The formation energy, volume per atom and density of states near the Fermi level of crystals that contain germanium

VASP 6.6.1 was used with PBEsol to calculate the formation energy, volume per atom and density of states near the Fermi level of 9 crystals that contain germanium. The table gives the results. The mean atomic mass is not a calculated result. It follows from the formula.

```
crystal	structure	formation energy (eV/atom)	mean atomic mass (u)	volume per atom (Å³)	DOS within 0.2 eV of the Fermi level (states/eV per atom)
NiGeC	half-Heusler	1.02	48	11.55	0.38
TiSiGe	F222	-0.57	50	14.64	0.37
TiNiSi2Ge2	C2	-0.19	51	14.09	0.57
TiCo4Ge	P-6m2	-0.19	59	11.27	1.01
CoGe	C2/m	-0.30	66	12.82	0.55
Co3PdGe4	Pm	-0.34	72	13.47	0.44
HfSiGe	C2/c	-0.57	93	16.46	0.31
IrRuGePb	P4mm	0.16	143	16.20	0.59
La2ZnAu4Ge	R-3m	-0.56	150	21.35	0.44
```

For La2ZnAu4Ge, the volume per atom is 21.35 Å³. No other crystal here reaches that. At the other end stands TiCo4Ge, with 11.27 Å³. Crystals with a larger volume per atom mostly have a higher mean atomic mass as well. TiSiGe is an exception. Its volume per atom is larger than that of CoGe, 14.64 Å³ against 12.82 Å³. Yet its mean atomic mass is lower, 50 u against 66 u. With 16.46 Å³ and 16.20 Å³, the volume per atom of HfSiGe and IrRuGePb is nearly the same. The mean atomic mass of HfSiGe is 93 u, that of IrRuGePb is 143 u. 3 crystals in the table contain cobalt. Their mean volume per atom is 12.52 Å³. The others average 15.71 Å³.